**Survey of crystals of space group P3m1: volume per atom and density**

This table gives calculated volume per atom and density for 10 crystals of space group P3m1. The method is PET-MAD-S 1.6, and the program is UPET 0.3.1. No calculation enters the mean atomic mass, which is fixed by the formula of each crystal.

| crystal | volume per atom (Å³) | density (g/cm³) | mean atomic mass (u) |
|---|---|---|---|
| Mg4Te3Se | 31.79 | 3.6 | 69.9 |
| Ca2BiCl | 34.97 | 3.9 | 81.1 |
| Ga4As3P | 22.16 | 5.0 | 66.8 |
| Zn2Cd3HgS6 | 23.51 | 5.1 | 71.7 |
| CaCd2SbP | 25.53 | 5.4 | 83.5 |
| Ge4SnC | 21.02 | 5.5 | 70.2 |
| La3YO6 | 15.62 | 6.4 | 60.2 |
| Hg2PCl | 28.41 | 6.8 | 116.9 |
| ScTaP2 | 17.40 | 6.9 | 72.0 |
| Nb2MoCN2 | 10.82 | 8.2 | 53.6 |

The volume per atom and the density tend to move in opposite directions: a larger volume per atom usually comes with a lower density. Compare Hg2PCl with Ga4As3P: a larger volume per atom for Hg2PCl (28.41 Å³ against 22.16 Å³) comes with a higher density (6.8 g/cm³ against 5.0 g/cm³). Mean atomic mass: 116.9 u for Hg2PCl, 66.8 u for Ga4As3P. This explains why Hg2PCl is denser than Ga4As3P even with the larger volume per atom, because density is mass per atom divided by volume per atom. Nb2MoCN2 has the highest density in the table, 8.2 g/cm³, and Mg4Te3Se has the lowest, at 3.6 g/cm³.